## Density of states near the Fermi level and work function for films with (001) faces that contain silicon

Listed: density of states near the Fermi level and work function of 14 films with (001) faces that contain silicon. All values were calculated with PBEsol in GPAW.

```
crystal,crystal structure,film,DOS within 0.2 eV of the Fermi level (states/eV per atom),work function (eV)
TiVSi(001),–,"7 Å, V at the surface",1.245,4.4
Zr2PtSi(001),–,"8 Å, Si at the surface",0.884,4.0
Ti4VSi3(001),–,"10 Å, V at the surface",0.870,3.7
CrFe2MoSi4(001),–,"9 Å, Cr at the surface",0.760,4.2
ReSi(001),P2_13,7.1 Å,0.741,4.7
TiWSi(001),–,"7 Å, W at the surface",0.708,5.0
Hf2PtSi3(001),–,"8 Å, Pt at the surface",0.692,4.9
Co2PtRuSi4(001),–,"9 Å, Pt at the surface",0.656,4.9
CaYSi2(001),–,"8 Å, Y at the surface",0.486,3.3
Zr2Ti3Si10(001),–,"11 Å, Zr at the surface",0.468,3.4
Ta2NbSi2Ge2C2(001),–,"13 Å, C at the surface",0.420,3.5
Si(001),I4_1/amd,16.5 Å,0.375,4.4
WSiGe(001),C2/m,18.1 Å,0.363,4.9
Pt2SiGe(001),–,"7 Å, Ge at the surface",0.360,4.9
```

In this set, the density of states near the Fermi level and the work function appear unrelated. A mean density of states near the Fermi level of 0.381 states/eV per atom is found for the 3 crystals that contain germanium, against 0.717 states/eV per atom for the rest. Density of states near the Fermi level: maximum for TiVSi(001) (1.245 states/eV per atom), minimum for Pt2SiGe(001) (0.360 states/eV per atom).